The table below lists the density, lattice parameter c and volume per atom of 13 crystals of the NiAs type. All values were calculated with SevenNet-0 in SevenNet.

<table>
<tr><th>crystal</th><th>density (g/cm³)</th><th>c (Å)</th><th>volume per atom (Å³)</th></tr>
<tr><td>CdTe</td><td>6.775</td><td>7.24</td><td>29.42</td></tr>
<tr><td>MgTe</td><td>4.673</td><td>7.03</td><td>26.99</td></tr>
<tr><td>GeSn</td><td>6.246</td><td>7.06</td><td>25.43</td></tr>
<tr><td>CdS</td><td>5.679</td><td>6.46</td><td>21.12</td></tr>
<tr><td>PtSn</td><td>12.449</td><td>5.53</td><td>20.93</td></tr>
<tr><td>FeTe</td><td>8.325</td><td>5.06</td><td>18.30</td></tr>
<tr><td>PtGe</td><td>12.435</td><td>5.44</td><td>17.87</td></tr>
<tr><td>CoTe</td><td>8.845</td><td>5.28</td><td>17.51</td></tr>
<tr><td>HfS</td><td>10.255</td><td>6.96</td><td>17.05</td></tr>
<tr><td>AlP</td><td>2.894</td><td>5.95</td><td>16.62</td></tr>
<tr><td>MoAs</td><td>8.601</td><td>6.68</td><td>16.49</td></tr>
<tr><td>VP</td><td>5.080</td><td>6.22</td><td>13.39</td></tr>
<tr><td>CoIr</td><td>16.379</td><td>8.23</td><td>12.73</td></tr>
</table>

We find no clear connection between the volume per atom and the lattice parameter c for these crystals. Among the crystals in the table, CoIr has the largest lattice parameter c (8.23 Å) and FeTe has the smallest lattice parameter c (5.06 Å).